**Computed defect formation energy and maximum gap near the Fermi level of point defects in crystals that contain antimony**

The following table collects the calculated defect formation energy and maximum gap near the Fermi level of 11 point defects in crystals that contain antimony. The calculations were carried out in GPAW at the PBEsol level.

```
crystal,crystal structure,defect,defect formation energy (eV),max. gap near the Fermi level (eV)
TaFeSb,I-4m2,"Ta vacancy, −0.5% biaxial strain in the (001) plane, cell of 23 atoms",3.3,0.4
Li6BiSb,R-3m,"Bi-on-Sb antisite, −0.5% biaxial strain in the (0001) plane, cell of 32 atoms",0.4,0.4
Al5SbAs4,I-4m2,"As vacancy (site 2 of 2), cell of 29 atoms",4.0,0.4
AlIn2SbP2,Imm2,"In-on-Al antisite, cell of 30 atoms",0.4,0.3
ScPdSb,Imm2,"Sb-on-Sc antisite, +0.75% biaxial strain in the (110) plane, cell of 24 atoms",2.9,0.3
Na2Sb4O11,R-3c,"O vacancy (site 3 of 3), cell of 33 atoms",3.1,0.8
GeBiSbTe4,–,"Sb vacancy, sheet, cell of 27 atoms",1.1,0.5
TiCdSb2S6,R3,"Sb vacancy (site 1 of 2), cell of 29 atoms",2.5,0.3
Al5InSb6,C222,"H interstitial, cell of 25 atoms",1.2,0.9
AgSbS2,C2/c,"Sb vacancy, cell of 31 atoms",1.9,0.8
ScBiSb2Te6,–,"Te vacancy (site 4 of 6), sheet, cell of 19 atoms",1.9,0.2
```

The maximum gap near the Fermi level gives no reliable indication of the defect formation energy in this set. The mean defect formation energy is 1.1 eV over the 3 crystals that contain bismuth and 2.4 eV over the remaining ones. All defects considered are neutral. Their energies are given for exchange of atoms with the pure elements.